Scope: 10 crystals that contain arsenic. Quantities: formation energy and volume per atom. Method: PBE+D3(BJ), run in VASP.

```
crystal	structure	formation energy (eV/atom)	volume per atom (Å³)
CaZnAsI	P3m1	-0.7400	31.3
AlAsSe2S2	P-4	-0.3740	26.0
GaIn2As2P	I-4m2	-0.2067	25.6
Al2B3As3N8	Pmm2	-0.1172	11.5
As2Te2O	R3m	-0.1096	21.2
As4P3Br3	Cm	-0.1070	25.0
Ga2SbAs	P4mm	-0.0040	22.0
Sb4As3I3	C2/m	0.0196	29.6
GePbAs2	P3m1	0.1373	29.8
AlGa2B3As6	Amm2	0.7116	22.4
```

The formation energy ranges from -0.7400 eV/atom for CaZnAsI to 0.7116 eV/atom for AlGa2B3As6. The data give no clear link between the formation energy and the volume per atom. Averaged over the 3 crystals that contain gallium, the formation energy is 0.1670 eV/atom. Over the remaining crystals it is -0.1844 eV/atom.